Below we give the density of states near the Fermi level, mean nearest-neighbour distance and density for 9 crystals of three elements, as calculated with PBE in VASP.

| crystal | DOS within 0.2 eV of the Fermi level (states/eV per atom) | mean nearest-neighbour distance (Å) | density (g/cm³) |
|---|---|---|---|
| AlBAs2 (Cm) | 0.15 | 2.20 | 4.2 |
| CoNiSi4 (R-3m) | 0.19 | 2.31 | 4.9 |
| Ti4Ge3C (Pm) | 0.55 | 2.22 | 5.1 |
| VMnB4 (Pmmm) | 0.41 | 1.90 | 5.4 |
| Ti2MnFe (P4/mmm) | 0.63 | 2.57 | 6.6 |
| Zr6VTe2 (P-62m) | 0.91 | 2.85 | 7.2 |
| ZnPtAs2 (R3m) | 0.53 | 2.43 | 7.5 |
| LuRh3B2 (P6/mmm) | 0.39 | 2.36 | 10.7 |
| AgPtRu3 (R3m) | 1.13 | 2.66 | 13.5 |

- The largest mean nearest-neighbour distance belongs to Zr6VTe2 (2.85 Å) and the smallest mean nearest-neighbour distance to VMnB4 (1.90 Å).
- A larger mean nearest-neighbour distance mostly goes with a higher density of states near the Fermi level in this set.
- One exception is CoNiSi4: its mean nearest-neighbour distance is larger than that of VMnB4 (2.31 Å against 1.90 Å), yet its density of states near the Fermi level is lower (0.19 states/eV per atom against 0.41 states/eV per atom).
- AlBAs2 and Ti4Ge3C have nearly the same mean nearest-neighbour distance (2.20 Å and 2.22 Å) but clearly different density of states near the Fermi level (0.15 states/eV per atom and 0.55 states/eV per atom).